The band gap, effective electron mass and effective hole mass of 13 crystals that contain sulfur are listed below. They were computed with CP2K 2026.2, using PBE+D3. All structures had first been relaxed with PBE+D3(BJ).

```
crystal,band gap (eV),electron mass (mₑ),hole mass (mₑ)
SiS2 (P2_1/c),2.933,0.55,1.38
SbSBr (Pnma),1.595,0.36,0.67
Sb4S4I3Br (Pm),1.429,0.34,1.01
Ag2SO4 (Fddd),1.183,0.46,1.24
Ga3InS4 (P3m1),1.181,0.18,0.35
SnS2 (CdI2 type),1.139,0.38,0.68
Ga2In4Se3S3 (Cm),1.122,0.24,0.37
GaInSeS (R3m),0.758,0.12,0.25
Ga8Te3Se3S2 (Cm),0.595,0.13,0.21
In2SeS (R3m),0.463,0.10,0.17
Sn3Se5S (P3m1),0.416,0.27,0.55
Sn4Se7S (Pm),0.389,0.28,0.63
In6Se5S (Cm),0.323,0.07,0.11
```

Of all crystals in the table, SiS2 has the largest band gap, at 2.933 eV. The smallest band gap belongs to In6Se5S, at 0.323 eV. Most crystals with a larger band gap also have a larger effective hole mass. The rule is not strict.

GaInSeS does not fit the pattern when set beside Sn4Se7S. Its band gap is larger (0.758 eV against 0.389 eV). Its effective hole mass is smaller (0.25 mₑ against 0.63 mₑ). The band gap is almost equal for Ag2SO4 (1.183 eV) and Ga3InS4 (1.181 eV). The effective hole mass, however, is 1.24 mₑ for Ag2SO4 and 0.35 mₑ for Ga3InS4.